Here we have 10 magnesium-doped crystals, and for each one the table lists the distance to the site's neighbours and change in volume per atom, which we calculated with r2SCAN in the unnamed code.

```
crystal      crystal structure                      defect  mean distance to neighbours (Å)  change in volume (%)
Ge                     diamond  Mg-doped, cell of 54 atoms                            2.537                  0.83
Cd6Se5S                     R3  Mg-doped, cell of 24 atoms                            2.575                 −0.76
Si10GeC                     Cm  Mg-doped, cell of 36 atoms                            2.568                  1.11
LaAg2                     Imma  Mg-doped, cell of 24 atoms                            3.187                  0.64
Ni3S4                    Fd-3m  Mg-doped, cell of 28 atoms                            2.362                  3.84
Si4Ge2C                     Cm  Mg-doped, cell of 28 atoms                            2.107                  1.19
Ga3In2Sb5                  R3m  Mg-doped, cell of 30 atoms                            2.748                 −0.91
TiB                       Pnma  Mg-doped, cell of 32 atoms                            2.433                  0.57
AlGa3In2As6               P3m1  Mg-doped, cell of 48 atoms                            2.561                  0.47
CdSe               zinc blende  Mg-doped, cell of 32 atoms                            2.581                 −0.58
```

There's a tendency here in the other direction. Where the change in volume per atom is larger, the distance to the site's neighbours is usually smaller. Against the trend, Mg-doped Si10GeC has a larger change in volume per atom than Mg-doped TiB, 1.11 % against 0.57 %, and a distance to the site's neighbours that is larger, 2.568 Å against 2.433 Å. We can write down one more exception with Mg-doped LaAg2 and Mg-doped Cd6Se5S. The change in volume per atom is larger for Mg-doped LaAg2, 0.64 % compared with −0.76 % for Mg-doped Cd6Se5S. For distance to the site's neighbours, though, the value of Mg-doped LaAg2, 3.187 Å, is larger than the value of Mg-doped Cd6Se5S, 2.575 Å. For change in volume per atom, the two ends are Mg-doped Ni3S4 at 3.84 % and Mg-doped Ga3In2Sb5 at −0.91 %.